**Calculated distance to the site's neighbours and change in volume per atom for point defects in crystals that contain nitrogen**

The table lists distance to the site's neighbours and change in volume per atom for 8 point defects in crystals that contain nitrogen, calculated with PET-OMat-S+D3(BJ) in UPET.

| crystal | crystal structure | defect | mean distance to neighbours (Å) | change in volume (%) |
|---|---|---|---|---|
| AlBPN | P-6m2 | Pb-doped, cell of 36 atoms | 2.088 | 1.701 |
| Y2ScIn3N6 | C2 | 16.7% C | 2.383 | 1.698 |
| AlGa6InN8 | Pm | 12.5% C | 1.992 | 1.881 |
| ScAlIn2N4 | P-42m | Si-doped, cell of 32 atoms | 1.787 | −1.086 |
| ZnGeN2 | R3m | Ga-doped, cell of 28 atoms | 1.940 | 0.281 |
| AlN | wurtzite | 5.56% C | 1.915 | 1.315 |
| CsCSN | Pnma | B-doped, cell of 32 atoms | 1.300 | 0.098 |
| Al3GaB2N6 | Cm | Zn-doped, cell of 36 atoms | 1.978 | 0.992 |

Of all entries, Y2ScIn3N6 with 16.7% C has the largest distance to the site's neighbours, 2.383 Å, and B-doped CsCSN the smallest distance to the site's neighbours, 1.300 Å. Change in volume per atom tends to be larger where distance to the site's neighbours is larger. Compare Y2ScIn3N6 with 16.7% C and AlGa6InN8 with 12.5% C. Y2ScIn3N6 with 16.7% C has a larger distance to the site's neighbours (2.383 Å vs 1.992 Å), but its change in volume per atom is smaller: 1.698 % vs 1.881 %.